The table below lists density and volume per atom for 19 crystals of space group P4/mmm. These are calculated values, obtained with PBE using VASP. Keep in mind that the average atomic mass is simply worked out from the formula and involves no calculation of the crystal.

| crystal | density (g/cm³) | mean atomic mass (u) | volume per atom (Å³) |
|---|---|---|---|
| GeBr5 | 3.4 | 79 | 38.71 |
| Sn4Te | 5.2 | 120 | 38.17 |
| Ge2Sb2Te | 4.8 | 103 | 36.08 |
| AgPtBr5 | 4.9 | 100 | 34.19 |
| AsI | 6.5 | 101 | 25.86 |
| Zr2SeS2 | 4.6 | 65 | 23.71 |
| YReSe4 | 7.2 | 98 | 22.87 |
| TaW2Ge3 | 9.5 | 128 | 22.30 |
| ScPtCl4 | 4.9 | 64 | 21.36 |
| TaMo4 | 10.0 | 113 | 18.68 |
| Ti | 4.4 | 48 | 18.27 |
| SmGaC | 7.2 | 77 | 17.92 |
| AgAu | 14.2 | 152 | 17.84 |
| SmIrF | 11.4 | 121 | 17.56 |
| Si3F | 3.0 | 26 | 14.10 |
| B3N2Cl | 2.3 | 16 | 11.66 |
| ScTi3N3 | 4.8 | 33 | 11.41 |
| GaN | 6.7 | 42 | 10.32 |
| KC8 | 2.9 | 15 | 8.50 |

In most cases, a crystal whose mean atomic mass is higher also has a density that is higher. The trend does not hold everywhere. Ge2Sb2Te has a higher mean atomic mass than GaN (103 u vs. 42 u), and still its density (4.8 g/cm³) is lower than that of GaN (6.7 g/cm³). Ge2Sb2Te ends up less dense even though its atoms weigh more on average. They are simply spread out more, with a volume per atom of 36.08 Å³ against 10.32 Å³ for GaN. Because density is mean atomic mass over volume per atom, this is enough to put Ge2Sb2Te below GaN. With mean atomic masses of 120 u and 121 u, Sn4Te and SmIrF are very close in mean atomic mass. Their densities, 5.2 g/cm³ and 11.4 g/cm³, are not.